For 14 crystals of space group Fm-3m that contain oxygen, the table gives minimum direct gaps. The values come from HSE06 calculations run in VASP 6.6.1. The calculations start from structures already relaxed with r2SCAN. Unlike the other columns, the mean atomic mass needs no calculation beyond the formula.

| crystal | minimum direct gap (eV) | mean atomic mass (u) |
|---|---|---|
| Ba2ScTaO6 | 4.7 | 60 |
| Ba2ZnWO6 | 4.4 | 62 |
| Sr2HfSnO6 | 5.8 | 57 |
| Ba2MgWO6 | 4.2 | 58 |
| ScTaSn2O6 | 2.8 | 56 |
| Ba2ZrPbO6 | 3.9 | 67 |
| Ca2ZrTiO6 | 4.0 | 32 |
| Ba2HfTiO6 | 3.9 | 60 |
| NaLaZr2O6 | 4.4 | 44 |
| Ca2MgWO6 | 4.1 | 38 |
| CaSn2PbO6 | 3.3 | 58 |
| Sr2MgWO6 | 4.2 | 48 |
| HfTiGe2O6 | 2.9 | 47 |
| K2TaNbO6 | 3.1 | 45 |

Sr2HfSnO6 and ScTaSn2O6 mark the two ends of the range in minimum direct gap, with 5.8 eV and 2.8 eV. Across these crystals, knowing the minimum direct gap says little about the mean atomic mass.